Titanium vacancies: defect formation energy, outward shift of the neighbours and maximum gap near the Fermi level

In this experiment the defect formation energy, outward shift of the neighbours and maximum gap near the Fermi level of 7 titanium vacancies were computed with PBE, and VASP 6.6.1 was used for all runs. The table collects the results.

```
crystal	crystal structure	defect	defect formation energy (eV)	mean outward shift of neighbours (Å)	max. gap near the Fermi level (eV)
BaSrTi2O6	Imm2	Ti vacancy, cell of 29 atoms	14.26	0.17	2.27
TiFeO3	R3c	Ti vacancy, cell of 39 atoms	4.77	0.20	0.86
Sr2TiO4	Fmmm	Ti vacancy, −2% biaxial strain in the (110) plane, cell of 34 atoms	14.42	0.12	2.55
NaTiSi2O6	C2/c	Ti vacancy, cell of 39 atoms	3.04	0.15	2.34
TiSiO4	Pnc2	Ti vacancy, cell of 23 atoms	14.08	0.09	1.66
HfTiS4	Pc	Ti vacancy, cell of 23 atoms	5.89	0.20	0.61
Ti2MnNiO6	R3	Ti vacancy (3-fold site), cell of 39 atoms	6.19	0.26	0.40
```

The outward shift of the neighbours and the maximum gap near the Fermi level move mostly in opposite directions: a larger outward shift of the neighbours usually goes with a smaller maximum gap near the Fermi level. The tendency does not hold for the Ti vacancy in NaTiSi2O6 compared with the Ti vacancy in TiSiO4. With 0.15 Å its outward shift of the neighbours is larger than the 0.09 Å of the Ti vacancy in TiSiO4, while its maximum gap near the Fermi level of 2.34 eV is larger than 1.66 eV.